The following table summarises calculated formation energy and heat capacity at 300 K for 10 crystals of space group R-3m, obtained with PET-OMAD-S in UPET.

```
crystal  formation energy (eV/atom)  isobaric heat capacity at 300 K (J/(K·mol of atoms))
ScAlN2                       −1.672                                                 18.17
KYTe2                        −1.403                                                 24.99
Zr2HfB6                      −1.072                                                 16.76
ZrHf2B6                      −1.060                                                 16.80
ScZr2B6                      −1.041                                                 16.52
NaInS2                       −0.914                                                 24.08
Y2HfB6                       −0.752                                                 17.48
TaV2B6                       −0.750                                                 15.77
Lu2YB6                       −0.621                                                 18.20
AgSbTe2                      −0.082                                                 26.29
```

Comparing the heat capacity at 300 K with the formation energy across the table reveals no clear trend.